The table below lists the Young's modulus, Debye temperature and mean nearest-neighbour distance of 10 crystals of two elements, all calculated with PET-OMAD-S in UPET.

```
crystal,structure,Young's modulus (GPa),elastic Debye temperature (K),mean nearest-neighbour distance (Å)
SrLa,P4/mmm,19.98,124.4,3.74
ScAl3,Cu3Au type,149.05,573.7,2.88
LiH,rock salt,84.45,1096.3,1.98
BeNi,CsCl type,223.12,589.9,2.24
Sn3N4,P6_3,95.71,321.5,2.03
FeSe2,Pnnm,219.36,456.4,2.33
AlP,rock salt,124.28,522.8,2.51
Zr6C5,C2/m,302.47,600.9,2.25
PtRh3,Cu3Au type,407.78,449.5,2.69
TaP,rock salt,172.90,319.6,2.51
```

There is no obvious pattern linking the Debye temperature to the Young's modulus in this set.